This table covers 12 crystals of space group I-42m. For each it gives band gap, density and lattice parameter a, as calculated with PBEsol+U using VASP 6.6.1.

| crystal | band gap (eV) | density (g/cm³) | a (Å) |
|---|---|---|---|
| CaBe3O4 | 4.942 | 3.15 | 4.4206 |
| Be3CoO4 | 3.295 | 3.92 | 4.0301 |
| Mg2ZnHgS4 | 1.780 | 4.15 | 5.6475 |
| ZnAl2Se4 | 2.072 | 4.43 | 5.4109 |
| Mg2AlCuTe4 | 1.704 | 4.48 | 6.1965 |
| Cu2SiO4 | 1.082 | 4.59 | 5.0106 |
| Mg2ZnHgTe4 | 1.060 | 5.33 | 6.3567 |
| HfZnCu2S4 | 1.571 | 5.44 | 5.3886 |
| Cu2GeO4 | 0.000 | 5.50 | 5.1875 |
| Zn2AlCuTe4 | 1.543 | 5.59 | 6.0222 |
| Cu2SnO4 | 0.000 | 6.10 | 5.2991 |
| AlCd2AgO4 | 0.000 | 6.16 | 5.0610 |

Most pairs of crystals follow one pattern. The one with the larger band gap has the lower density. An exception is HfZnCu2S4. It has a larger band gap than Cu2SiO4 (1.571 eV and 1.082 eV), yet a higher density (5.44 g/cm³ and 4.59 g/cm³).